Table of defect formation energy and outward shift of the neighbours for point defects in crystals that contain lithium

The calculations covered 11 point defects in crystals that contain lithium. They were done in the unnamed code with r2SCAN. The table records the defect formation energy and outward shift of the neighbours for each.

| crystal | crystal structure | defect | defect formation energy (eV) | mean outward shift of neighbours (Å) |
|---|---|---|---|---|
| LiF | rock salt | Li vacancy, cell of 31 atoms | 7.40 | 0.087 |
| KLiTa2O6 | R3 | O vacancy (4-fold site), cell of 29 atoms | 6.54 | 0.104 |
| LiAlO2 | P4_12_12 | Li vacancy, cell of 31 atoms | 5.71 | 0.127 |
| Li5BrCl4 | I4/mmm | Li vacancy (next to 6 Cl), cell of 49 atoms | 5.11 | 0.103 |
| Li7Sn2 | Cmmm | Li-on-Sn antisite (next to 13 Li and 1 Sn), cell of 36 atoms | 2.11 | 0.080 |
| LiAsSe2 | C2/m | Se vacancy (6-fold site), cell of 31 atoms | 0.89 | -0.059 |
| Li7Mg | P-6m2 | Li vacancy (site 3 of 3), cell of 47 atoms | 0.79 | -0.036 |
| Li2In2Ag | R3m | Li vacancy (8-fold site), cell of 34 atoms | 0.59 | -0.230 |
| LiH | rock salt | H vacancy, cell of 53 atoms | 0.58 | 0.050 |
| NaLiNb2O6 | R3 | Na-on-Li antisite, cell of 40 atoms | 0.30 | 0.074 |
| LiPd2Ge | Heusler | Li-on-Pd antisite, cell of 32 atoms | 0.07 | 0.007 |

A higher defect formation energy generally went with a larger outward shift of the neighbours. This was a tendency, not a strict rule. The tendency failed for the Se vacancy in LiAsSe2 and the Na-on-Li antisite in NaLiNb2O6. The Se vacancy in LiAsSe2 had a higher defect formation energy (0.89 eV against 0.30 eV). But its outward shift of the neighbours of -0.059 Å was smaller than the 0.074 Å of the Na-on-Li antisite in NaLiNb2O6. The Li vacancy in Li2In2Ag and the H vacancy in LiH had nearly the same defect formation energy, 0.59 eV and 0.58 eV. Their outward shift of the neighbours differed clearly: -0.230 Å against 0.050 Å.

Neutral defects were used. Each energy counted atoms as exchanged with the pure elements.